For 11 crystals that contain ruthenium we give the formation energy and net spin moment per atom. All values were computed with rev-vdW-DF2 using VASP.

\begin{tabular}{lrr}
\hline
crystal & formation energy (eV/atom) & net moment per atom (μB) \\
\hline
CoRuSb2O6 (P4mm) & -1.025 & 0.3 \\
TaRuPb2O6 (Pmm2) & -1.813 & 0.1 \\
CrRuBr3Cl3 (R3) & -0.859 & 0.2 \\
Ni2Ru2SiGe (P4mm) & -0.230 & 0.2 \\
Co3Ni2Ru (P-3m1) & 0.103 & 0.9 \\
FeRuCl6 (R3) & -0.774 & 0.5 \\
RuBiCl (P3m1) & 0.086 & 0.7 \\
CoRu2Sn (Heusler) & 0.167 & 0.6 \\
FeRu2Sn (Heusler) & 0.027 & 1.0 \\
CrRuCl6 (R3) & -0.963 & 0.2 \\
RuAsBr (P-6m2) & 0.091 & 0.6 \\
\hline
\end{tabular}

On the whole, the formation energy is higher where the net spin moment per atom is larger. Compare FeRu2Sn with CoRu2Sn: the net spin moment per atom is 1.0 μB and 0.6 μB respectively, so FeRu2Sn has the larger net spin moment per atom, yet its formation energy is lower (0.027 eV/atom against 0.167 eV/atom). FeRu2Sn has the largest net spin moment per atom in the table (1.0 μB) and TaRuPb2O6 the smallest (0.1 μB).